Below are 6 crystals of space group R-3 that contain bromine. The columns give their mean nearest-neighbour distance, net spin moment per atom and lattice parameter c. These values come from rev-vdW-DF2 calculations in VASP 6.6.1.

| crystal | mean nearest-neighbour distance (Å) | net moment per atom (μB) | c (Å) |
|---|---|---|---|
| TiBr3 | 2.574 | 0.25 | 18.5773 |
| FeBr3 | 2.547 | 1.23 | 18.3311 |
| VBr3 | 2.527 | 0.50 | 18.2089 |
| CrBr3 | 2.503 | 0.75 | 18.2189 |
| NiBr3 | 2.440 | 0.25 | 17.6153 |
| Cu2ReBr6 | 2.392 | 0.33 | 18.3362 |

The mean nearest-neighbour distance and the net spin moment per atom seem unrelated in this set.